## Values of lattice parameter a, density and shear modulus for crystals with the zinc-blende structure

The following table covers 7 crystals with the zinc-blende structure. It shows their calculated lattice parameter a, density and shear modulus, obtained with RPBE in SIESTA. Keep in mind that the mean atomic mass is fixed by the formula. It is not an outcome of the calculations.

```
crystal	a (Å)	mean atomic mass (u)	density (g/cm³)	shear modulus (GPa)
HgTe	6.65	164.1	7.4	13
HgSe	6.28	139.8	7.5	12
CdTe	6.76	120.0	5.2	11
ZnTe	6.25	96.5	5.2	22
AlSb	6.28	74.4	4.0	31
MgSe	6.09	51.6	3.0	19
SiGe	5.68	50.4	3.7	57
```

The highest shear modulus in this set belongs to SiGe, and the lowest shear modulus belongs to CdTe. Their values are 57 GPa and 11 GPa. On the whole, a larger lattice parameter a goes with a lower shear modulus in this table. A few crystals may not follow this. Not every pair fits. Compare AlSb (lattice parameter a 6.28 Å, shear modulus 31 GPa) with MgSe (lattice parameter a 6.09 Å, shear modulus 19 GPa). The lattice parameter a is larger for AlSb, and yet the shear modulus is higher.

RPBE usually gives volumes slightly larger than measured ones. The densities are therefore slightly too low.